Using ABINIT at the PBEsol level, we calculated the density, band gap and mean nearest-neighbour distance of 14 crystals of three elements. The values are listed below. The mean atomic mass is not a result of the calculations. It follows directly from the chemical formula.

| crystal | mean atomic mass (u) | density (g/cm³) | band gap (eV) | mean nearest-neighbour distance (Å) |
|---|---|---|---|---|
| YbNiSb (half-Heusler) | 118 | 9.439 | 0.0 | 2.72 |
| GaIn3P4 (P-4m2) | 67 | 4.650 | 0.7 | 2.48 |
| PdPtTe2 (P-3m1) | 139 | 10.772 | 0.0 | 2.79 |
| Zr2CN (R-3m) | 52 | 7.040 | 0.0 | 2.31 |
| Zr3GeO8 (P-4m2) | 40 | 6.046 | 1.1 | 2.01 |
| Li8SnO6 (R-3) | 18 | 3.416 | 4.0 | 1.92 |
| PtAsN (P2_13) | 95 | 11.897 | 0.8 | 1.98 |
| Ti5C2N3 (P-6m2) | 31 | 5.115 | 0.0 | 2.14 |
| YAlO3 (R-3c) | 33 | 5.433 | 5.1 | 1.95 |
| NbRuSi (half-Heusler) | 74 | 7.344 | 0.0 | 2.54 |
| Mg3ZnO4 (I4/mmm) | 25 | 4.450 | 2.6 | 2.10 |
| YNbSi4 (I4/mmm) | 49 | 4.448 | 0.0 | 2.63 |
| MgGeO2 (R-3m) | 32 | 4.754 | 1.0 | 2.19 |
| TiTa2Si6 (C222) | 64 | 7.552 | 0.0 | 2.55 |

There is a general tendency for the mean atomic mass to rise with the density: a higher density mostly goes with a higher mean atomic mass. Compare Zr3GeO8 with GaIn3P4: Zr3GeO8 has the higher density (6.046 g/cm³ against 4.650 g/cm³) but the lower mean atomic mass (40 u against 67 u).

Although the atoms of GaIn3P4 are heavier, it is the less dense of the two because they take up more room: a volume per atom of 24.0 Å³ against 10.9 Å³ for Zr3GeO8. Since density is the mean atomic mass divided by the volume per atom, this accounts for the difference. For the 5 crystals that contain oxygen, the mean density comes to 4.820 g/cm³. For all other crystals it is 7.584 g/cm³. Calculations with PBEsol usually give band gaps that are smaller than the measured values.